# Band gap, mean nearest-neighbour distance, density and formation energy of crystals of three elements

For 13 crystals of three elements, the band gap, mean nearest-neighbour distance, density and formation energy were calculated with r2SCAN+D3(BJ)-ATM in the unnamed code and are given in the table.

<table>
<tr><th>crystal</th><th>structure</th><th>band gap (eV)</th><th>mean nearest-neighbour distance (Å)</th><th>density (g/cm³)</th><th>formation energy (eV/atom)</th></tr>
<tr><td>Pt8Si3Ge</td><td>P4/mmm</td><td>0.000</td><td>2.471</td><td>15.203</td><td>-0.6890</td></tr>
<tr><td>NbSi2Bi</td><td>P6_3mc</td><td>0.000</td><td>2.546</td><td>5.617</td><td>0.6850</td></tr>
<tr><td>Ba3Zr2Te7</td><td>I4/mmm</td><td>0.000</td><td>3.018</td><td>5.524</td><td>-1.4719</td></tr>
<tr><td>InBrO</td><td>Fddd</td><td>0.000</td><td>2.331</td><td>6.538</td><td>-1.1445</td></tr>
<tr><td>MgGeAs2</td><td>I-42d</td><td>1.291</td><td>2.473</td><td>4.206</td><td>-0.3523</td></tr>
<tr><td>SbI3Cl8</td><td>P-1</td><td>1.432</td><td>2.427</td><td>3.398</td><td>-0.6713</td></tr>
<tr><td>InOF</td><td>Fddd</td><td>2.175</td><td>2.138</td><td>6.605</td><td>-2.3289</td></tr>
<tr><td>H6C8O</td><td>P2_1</td><td>2.967</td><td>1.173</td><td>1.353</td><td>-0.1363</td></tr>
<tr><td>Lu2Hf2O7</td><td>Fd-3m</td><td>3.160</td><td>2.108</td><td>9.826</td><td>-3.8019</td></tr>
<tr><td>NaLi3H4</td><td>Pm-3m</td><td>4.102</td><td>2.116</td><td>1.048</td><td>-0.3974</td></tr>
<tr><td>Na3LiH4</td><td>Pm-3m</td><td>4.149</td><td>2.303</td><td>1.358</td><td>-0.3198</td></tr>
<tr><td>ZrHfO4</td><td>Pc</td><td>4.484</td><td>2.062</td><td>8.247</td><td>-3.7896</td></tr>
<tr><td>CaSO4</td><td>Cmcm</td><td>6.980</td><td>1.621</td><td>3.002</td><td>-2.4477</td></tr>
</table>

The largest mean nearest-neighbour distance in the table belongs to Ba3Zr2Te7 (3.018 Å), the smallest to H6C8O (1.173 Å). Band gap and mean nearest-neighbour distance tend to move in opposite directions in this table. Na3LiH4 and H6C8O do not fit. The band gap is larger for Na3LiH4 (4.149 eV against 2.967 eV), while the mean nearest-neighbour distance of Na3LiH4 is larger (2.303 Å against 1.173 Å). One more exception: for MgGeAs2 the band gap is larger than for InBrO, 1.291 eV compared with 0.000 eV, but the mean nearest-neighbour distance is larger, 2.473 Å compared with 2.331 Å.